Take 6 point defects in crystals that contain hafnium. Their maximum atomic spin moment and defect formation energy were worked out with PBE in VASP 6.6.1, and that is what the table shows.

\begin{tabular}{lrrrr}
\hline
crystal & crystal structure & defect & max. spin moment of an atom (μB) & defect formation energy (eV) \\
\hline
HfFe2 & cubic Laves & Fe-on-Hf antisite, cell of 24 atoms & 2.793 & 1.74 \\
HfMnBe24 & C2/m & Hf-on-Be antisite (site 6 of 10), cell of 26 atoms & 1.765 & 0.51 \\
HfTiS4 & Pc & S vacancy (site 4 of 4), cell of 23 atoms & 0.589 & 1.95 \\
Zr3HfO8 & P-42m & Zr vacancy (site 2 of 2), cell of 23 atoms & 0.575 & 15.94 \\
ZrHf3O8 & I-42m & Hf vacancy (site 2 of 2), cell of 23 atoms & 0.555 & 16.13 \\
KLiHfN2 & P-4m2 & Li vacancy, cell of 29 atoms & 0.078 & 2.66 \\
\hline
\end{tabular}

If you run down the column, the Hf vacancy in ZrHf3O8 has the highest defect formation energy at 16.13 eV, and the Hf-on-Be antisite in HfMnBe24 has the lowest at 0.51 eV. Looking across the table, a higher defect formation energy tends to come with a smaller maximum atomic spin moment. The tendency does not hold for every pair. The Fe-on-Hf antisite in HfFe2 has the higher defect formation energy (1.74 eV against 0.51 eV for the Hf-on-Be antisite in HfMnBe24), yet its maximum atomic spin moment of 2.793 μB is larger than that of the Hf-on-Be antisite in HfMnBe24, at 1.765 μB. Here the defects carry no charge, and their energies assume atoms are exchanged with the pure elements.